Computed formation energy, volume per atom and net spin moment per atom outside the frozen 4f shells of selected crystals that contain neodymium

For 10 crystals that contain neodymium, the formation energy, volume per atom and net spin moment per atom outside the frozen 4f shells were calculated with PBE using VASP, and the results are collected in the table below. Unlike the other columns, the mean atomic mass was not calculated. It is fixed by the formula of each crystal.

```
crystal               formation energy (eV/atom)  volume per atom (Å³)  mean atomic mass (u)  net moment per atom, without frozen 4f (μB)
Li4Nd6Mn12Pd (Im-3m)                       0.273                  19.7                 72.13                                          1.6
NdMnAl4 (Cmcm)                            −0.300                  18.7                 51.18                                          0.0
NdCrB4 (Pbam)                             −0.534                  10.4                 39.91                                          0.0
Nd5Fe6Bi18 (F-43m)                        −0.075                  27.1                166.13                                          0.5
Nd3V4Cd3 (I-4)                             0.293                  23.2                 97.37                                          0.1
Nd2MnFe3Si4 (P-4m2)                       −0.605                  16.0                 62.33                                          0.2
NdSmMn2Ni8 (Pmmm)                         −0.224                  14.4                 72.83                                          0.0
NdYAl2Fe2 (Amm2)                          −0.227                  18.8                 66.47                                          0.0
NdVGe3 (P6_3/mmc)                         −0.502                  19.1                 82.61                                          0.0
NdTm2Co11C4 (P6/mmm)                      −0.150                  11.6                 65.47                                          0.3
```

If the crystals are compared in pairs, the one with the larger volume per atom usually also has the higher mean atomic mass. The trend does not hold everywhere. Compare NdMnAl4 and NdSmMn2Ni8, with a volume per atom of 18.7 Å³ and 14.4 Å³ respectively. Although NdMnAl4 has the larger volume per atom, its mean atomic mass of 51.18 u is lower than the 72.83 u found for NdSmMn2Ni8.

PBE usually gives volumes slightly larger than measured, and so densities slightly too low. Whether all of these crystals can be made is not something this type of calculation can answer, and some exist only on paper.